We calculated band gaps for 14 crystals that contain selenium. The method was LAK and the program was VASP. The results are collected in the table below. A different method, PBEsol, was used to relax the structures first. Keep in mind that the mean atomic mass is fixed by the formula. It is not an outcome of the calculations.

```
crystal	mean atomic mass (u)	band gap (eV)
AgSe (C2/c)	93.4	0.000
SnPbTeSe (P4/mmm)	133.1	0.000
MnSe2 (Pnma)	71.0	0.000
Ti2SeS (P2_1/c)	51.7	0.000
Zn2TeSe (P-6m2)	84.3	0.000
Ba2CuTeSe6 (I4/m)	94.0	0.000
ZrHfGe2Se8 (C222)	87.2	0.371
WSe3 (P2_1/c)	105.2	0.473
InAgSe2 (I-42d)	95.2	0.708
Ta2Se5 (Pmmn)	108.1	0.976
Pb5Te4Se (R-3m)	162.5	1.093
Cd3Te2Se (Imm2)	111.9	1.332
BaFe2Se4 (P6_322)	80.7	1.387
Zn6Cd2SeS7 (Cm)	57.5	2.465
```

We find no clear trend connecting band gap and mean atomic mass for these crystals.